### Computed mean nearest-neighbour distance and surface energy across films that contain vanadium

We report the mean nearest-neighbour distance and surface energy of 10 films that contain vanadium, calculated at the PBE level with GPAW.

```
crystal       crystal structure    film  mean nearest-neighbour distance (Å)  surface energy (J/m²)
ScVSi2(100)              Pmn2_1   3.6 Å                               2.4831                   1.68
NbVAsP(100)                Imm2  10.0 Å                               2.4400                   2.30
VCoSi(100)                 Pnma  11.9 Å                               2.3376                   3.10
VW(100)                    Cmmm   9.3 Å                               2.5958                   3.53
HfVGe(001)               I4/mmm  21.6 Å                               2.6554                   1.88
VWSi4(100)                 C2/m   7.9 Å                               2.5159                   2.25
VGaC2(10-10)             P6_3mc   8.6 Å                               1.8949                   1.61
NbVC(11-20)                P3m1   7.6 Å                               2.0306                   3.02
TaVSe4(010)                Cmmm   8.9 Å                               2.4754                   0.14
NbVC2(10-10)               R-3m   3.6 Å                               2.0361                   2.58
```

We find the lowest surface energy for TaVSe4(010), 0.14 J/m², and the highest for VW(100), 3.53 J/m². We see no systematic dependence of mean nearest-neighbour distance on surface energy here.